Collected here are the effective hole mass and band gap of 12 crystals of two elements, as obtained from PBEsol calculations in Elk 10.4.9. Relaxed structures were taken from a prior step with PBE. The mean atomic mass follows from the chemical formula alone and is not a result of the calculations.

| crystal | structure | hole mass (mₑ) | band gap (eV) | mean atomic mass (u) |
|---|---|---|---|---|
| Cs3Sb | Fm-3m | 0.7 | 0.532 | 130.1 |
| CdS | wurtzite | 0.3 | 0.972 | 72.2 |
| MgO | rock salt | 0.8 | 4.407 | 20.2 |
| AlN | wurtzite | 0.6 | 3.949 | 20.5 |
| CaS | rock salt | 0.5 | 2.263 | 36.1 |
| Si2Ge | I-4m2 | 0.2 | 0.464 | 42.9 |
| CaSe | rock salt | 0.4 | 1.985 | 59.5 |
| CaO | rock salt | 0.8 | 3.556 | 28.0 |
| CdSe | wurtzite | 0.1 | 0.411 | 95.7 |
| Sn3As4 | P-43m | 0.4 | 0.314 | 93.7 |
| CaTe | rock salt | 0.3 | 1.501 | 83.8 |
| Y2O3 | P-3m1 | 0.9 | 4.072 | 45.2 |

Of all the entries, Y2O3 reaches the largest effective hole mass and CdSe the smallest effective hole mass, at 0.9 mₑ and 0.1 mₑ respectively. On the whole, a larger effective hole mass goes with a larger band gap in this table.

An exception to the tendency is found in Cs3Sb and CaSe, where the effective hole mass is larger for Cs3Sb (0.7 mₑ versus 0.4 mₑ) while the band gap of Cs3Sb is smaller (0.532 eV versus 1.985 eV). In the comparison of Sn3As4 with CdS, the tendency is broken once more. Here Sn3As4 has the larger effective hole mass of the two, at 0.4 mₑ against 0.3 mₑ, whereas its band gap of 0.314 eV is smaller than the 0.972 eV of CdS. A mean effective hole mass of 0.8 mₑ is found for the 3 crystals that contain oxygen, compared with 0.4 mₑ for the others. The effective hole mass decreases steadily through CaO 0.8 mₑ, CaS 0.5 mₑ, CaSe 0.4 mₑ, CaTe 0.3 mₑ, where a single element descends its group.